# Calculated change in volume per atom and density of states near the Fermi level of antimony-doped crystals that contain tin

This section collects change in volume per atom and density of states near the Fermi level for 11 antimony-doped crystals that contain tin. The values are results of r2SCAN calculations carried out with the unnamed plane-wave code.

| crystal | crystal structure | defect | change in volume (%) | DOS within 0.4 eV of the Fermi level (states/eV per atom) |
|---|---|---|---|---|
| Ag4SnBi | F-43m | Sb-doped, cell of 24 atoms | -0.5 | 0.325 |
| Si5Sn2 | R3m | Sb-doped, cell of 42 atoms | -0.2 | 0.161 |
| NaLiSn4As4 | P2/m | Sb-doped, cell of 30 atoms | 0.1 | 0.218 |
| Pd5SnP | P4/mmm | Sb-doped, cell of 28 atoms | 0.3 | 0.417 |
| PtSn2 | fluorite | Sb-doped, cell of 24 atoms | 0.3 | 0.355 |
| IrSn2 | fluorite | Sb-doped, cell of 24 atoms | 0.3 | 0.393 |
| Si3Ge2Sn2C3 | R3m | Sb-doped, cell of 40 atoms | 0.5 | 0.119 |
| SiGe4Sn5 | R3m | Sb-doped, cell of 30 atoms | 0.8 | 0.134 |
| GeSn | P3m1 | Sb-doped, cell of 24 atoms | 0.8 | 0.145 |
| Si5Ge3SnC3 | Cm | Sb-doped, cell of 24 atoms | 2.4 | 0.128 |
| Si5Ge5SnC | Pm | Sb-doped, cell of 24 atoms | 3.3 | 0.112 |

When the crystals are compared pairwise, the one with the higher density of states near the Fermi level mostly has the smaller change in volume per atom. Not every pair follows the rule. For Sb-doped Pd5SnP the density of states near the Fermi level is 0.417 states/eV per atom and for Sb-doped Ag4SnBi it is 0.325 states/eV per atom, yet the change in volume per atom of Sb-doped Pd5SnP (0.3 %) is larger than that of Sb-doped Ag4SnBi (-0.5 %). The same kind of deviation is seen between Sb-doped PtSn2 and Sb-doped Si5Sn2. The density of states near the Fermi level of Sb-doped PtSn2 is higher than that of Sb-doped Si5Sn2 (0.355 states/eV per atom and 0.161 states/eV per atom), and yet the change in volume per atom of Sb-doped PtSn2 is larger, at 0.3 % against -0.2 %.